## Computed density, formation energy and mean nearest-neighbour distance of crystals of space group Fm-3m

We compute the density, formation energy and mean nearest-neighbour distance of 19 crystals of space group Fm-3m with MACE-MPA-0+D3(BJ), using MACE 0.3.16, and collect the results in the table. Unlike the other columns, the mean atomic mass depends only on the formula.

```
crystal	density (g/cm³)	formation energy (eV/atom)	mean atomic mass (u)	mean nearest-neighbour distance (Å)
Cs2GeI6	4.885	-1.163	122	3.0741
Cs2LiLaBr6	4.191	-2.158	89	2.9811
Rb2SnBr6	4.209	-1.540	85	2.8903
Ba2SnPbO6	7.597	-2.191	70	2.2643
Ba2ZrPbO6	7.109	-2.712	67	2.2906
Ba2LaSbO6	6.400	-2.874	63	2.2539
CsLiTa2O6	7.531	-2.652	60	2.1869
Sr2SnPbO6	6.804	-2.159	60	2.2327
Ba2HfTiO6	7.227	-3.466	60	2.1875
Ba2TaAlO6	7.514	-3.238	58	2.1526
Ba2ZrPdO6	6.706	-2.531	57	2.2168
La2ZnSnO6	7.152	-2.587	56	2.1710
Ba2TiSnO6	6.611	-2.891	54	2.1730
Ca2SnPbO6	5.890	-2.017	50	2.2118
NaLiTa2O6	6.550	-2.794	49	2.1410
SrTi2PbO6	6.631	-2.954	49	2.1304
Sr2TiSnO6	5.705	-2.936	44	2.1347
Na2TaNbO6	5.494	-2.714	42	2.1488
Ca2TiSnO6	4.606	-2.835	34	2.1134
```

The formation energy ranges from -3.466 eV/atom for Ba2HfTiO6 to -1.163 eV/atom for Cs2GeI6. Where the formation energy is higher, the mean nearest-neighbour distance is usually larger too. An exception is La2ZnSnO6, whose formation energy of -2.587 eV/atom is higher than that of Ba2LaSbO6 (-2.874 eV/atom), while its mean nearest-neighbour distance, 2.1710 Å, is smaller than that of Ba2LaSbO6, 2.2539 Å. Cs2LiLaBr6 and Sr2SnPbO6 have nearly the same formation energy (-2.158 eV/atom and -2.159 eV/atom) but clearly different values of the mean nearest-neighbour distance (2.9811 Å and 2.2327 Å). The formation energy in the series Ca2TiSnO6 -2.835 eV/atom, Sr2TiSnO6 -2.936 eV/atom, Ba2TiSnO6 -2.891 eV/atom rises at some steps and falls at others. Splitting the table, we find a mean formation energy of -2.722 eV/atom for the 16 crystals that contain oxygen and of -1.620 eV/atom for all others.

Such calculations cannot settle whether each crystal here can be made, and a few of them exist only on paper.